Calculations with r2SCAN+D4, carried out in VASP, give the band gaps of the 9 crystals of three elements listed below. All calculations start from structures relaxed earlier with r2SCAN+D3(BJ). The mean atomic mass follows from the chemical formula alone and is not a result of the calculations.

```
crystal    structure  band gap (eV)  mean atomic mass (u)
PHF2      P2_12_12_1          3.402                    17
AlB7N8          Pmm2          3.197                    13
H2C3S2        P2_1/c          1.438                    15
In4Se3S           P1          1.413                    91
AlB7As8         Pmm2          0.566                    44
In4Se3S3        P2/m          0.507                    79
BiSbTe3       P2_1/m          0.500                   143
AlB7P8          Pmm2          0.380                    22
Au5HCl4       I4/mmm          0.217                   113
```

At one end of the range lies PHF2, with a band gap of 3.402 eV. At the other lies Au5HCl4, with 0.217 eV. Where the mean atomic mass is higher, the band gap is mostly smaller. An exception to the tendency is found in In4Se3S and AlB7P8, where the mean atomic mass is higher for In4Se3S (91 u versus 22 u) while the band gap of In4Se3S is larger (1.413 eV versus 0.380 eV). The band gap shows no steady trend through AlB7N8 3.197 eV, AlB7P8 0.380 eV, AlB7As8 0.566 eV, where a single element descends its group.